## Point defects in crystals that contain indium: calculated distance to the site's neighbours and substitution energy

Listed below are 9 point defects in crystals that contain indium with their distance to the site's neighbours and substitution energy, all calculated with PET-OMat-S+D3(BJ) using UPET 0.3.1.

```
crystal      crystal structure                                                                defect  mean distance to neighbours (Å)  substitution energy (eV)
InAlN2                  Pmc2_1   Cd-doped, +0.8% biaxial strain in the (001) plane, cell of 32 atoms                            2.259                      1.69
GaIn3Te2Se2               P3m1                                            Bi-doped, cell of 32 atoms                            2.910                      1.38
InSe                     P-6m2                                            Hg-doped, cell of 32 atoms                            2.727                      0.91
GaIn3Se3S                 P3m1  Sn-doped, −1.6% biaxial strain in the (0001) plane, cell of 32 atoms                            2.697                      0.84
MgGaInO4                   R3m                                            Sn-doped, cell of 28 atoms                            2.156                      0.77
Ga3InSe2S2                P3m1                                            Sn-doped, cell of 32 atoms                            2.564                      0.66
In4Se3S                   P3m1                                             I-doped, cell of 32 atoms                            2.959                      0.40
NaSrIn3P4                P-43m                                            Mg-doped, cell of 36 atoms                            2.479                     -1.12
InBP2                    P-4m2                                            Zn-doped, cell of 32 atoms                            2.397                     -1.42
```

Among these crystals, the distance to the site's neighbours is largest for I-doped In4Se3S (2.959 Å) and smallest for Sn-doped MgGaInO4 (2.156 Å). No clear trend links the substitution energy to the distance to the site's neighbours here. Averaged over the 5 crystals that contain selenium, the distance to the site's neighbours is 2.771 Å. The remaining crystals average 2.323 Å.

The defects considered here are neutral. Defect energies are given for exchange of atoms with the pure elements.